Using Quantum ESPRESSO 7.5 and PBE+D2, we calculated the density, volume per atom and minimum direct gap for 19 crystals that contain oxygen, and the table shows the results. Unlike the other properties, the mean atomic mass needs no calculation beyond simple arithmetic, since it comes straight from the formula.

| crystal | density (g/cm³) | volume per atom (Å³) | mean atomic mass (u) | minimum direct gap (eV) |
|---|---|---|---|---|
| NiO2 (P-3m1) | 5.1 | 9.8 | 30 | 0.908 |
| SiO2 (fluorite) | 4.2 | 7.9 | 20 | 2.106 |
| AlCuO2 (P6_3/mmc) | 5.0 | 10.1 | 31 | 2.535 |
| SrTiO3 (cubic perovskite) | 5.1 | 12.0 | 37 | 2.223 |
| Li7AgO4 (P-43m) | 3.3 | 9.1 | 18 | 2.721 |
| SiO2 (P3_221) | 2.7 | 12.5 | 20 | 6.152 |
| InBrO (Pmmn) | 5.5 | 21.3 | 70 | 2.186 |
| Sr2InPO6 (Fm-3m) | 5.9 | 11.7 | 42 | 1.262 |
| InCuO2 (P6_3/mmc) | 6.3 | 13.9 | 53 | 0.764 |
| TiO2 (P3_221) | 2.2 | 19.8 | 27 | 3.521 |
| SiO2 (P6_222) | 2.4 | 13.9 | 20 | 5.821 |
| As2O3 (Fdd2) | 3.8 | 17.1 | 40 | 3.328 |
| Sr2VInO6 (Fm-3m) | 5.7 | 12.7 | 44 | 1.739 |
| MgO (rock salt) | 3.6 | 9.3 | 20 | 4.842 |
| TiO2 (Fd-3m) | 1.8 | 24.5 | 27 | 3.304 |
| SiO2 (Ima2) | 1.9 | 17.8 | 20 | 5.939 |
| SiO2 (Fd-3m) | 1.9 | 17.3 | 20 | 5.394 |
| GeO2 (Fd-3m) | 2.7 | 21.3 | 35 | 2.623 |
| YCuO2 (P6_3/mmc) | 5.1 | 15.1 | 46 | 2.785 |

There is a clear tendency here for a larger minimum direct gap to come with a lower density. SiO2 (P3_221) and TiO2 (Fd-3m) go against this trend. SiO2 (P3_221) has the larger minimum direct gap (6.152 eV against 3.304 eV), yet its density is higher, at 2.7 g/cm³ against 1.8 g/cm³. The minimum direct gap barely differs between As2O3 (3.328 eV) and TiO2 (Fd-3m) (3.304 eV), but the density clearly does, at 3.8 g/cm³ and 1.8 g/cm³.